Mean nearest-neighbour distance and Debye temperature: results for crystals that contain selenium

Here are the calculated mean nearest-neighbour distance and Debye temperature of 7 crystals that contain selenium. Method: HSEsol, run in the unnamed plane-wave code.

| crystal | structure | mean nearest-neighbour distance (Å) | elastic Debye temperature (K) |
|---|---|---|---|
| Ga2Cu2SeS3 | C2 | 2.294 | 348.8 |
| GaCuSeS | Cc | 2.307 | 326.6 |
| Ga2Cu2Se3S | C2 | 2.325 | 306.7 |
| LiAl2AgSe4 | I-4 | 2.432 | 249.6 |
| Pd3Se2 | R32 | 2.512 | 264.3 |
| Cd3PbSe4 | Pm-3m | 2.872 | 234.7 |
| CdPb3Se4 | Pm-3m | 2.995 | 215.3 |

In Debye temperature, CdPb3Se4 sits at the bottom with 215.3 K. Ga2Cu2SeS3 sits at the top with 348.8 K. Crystals with a higher Debye temperature mostly have a smaller mean nearest-neighbour distance. Not all crystals follow this. Pd3Se2 has a higher Debye temperature than LiAl2AgSe4, 264.3 K against 249.6 K. Its mean nearest-neighbour distance, 2.512 Å, is still larger than the 2.432 Å of LiAl2AgSe4. For the 3 crystals that contain copper, the Debye temperature averages 327.4 K. The remaining crystals average 241.0 K.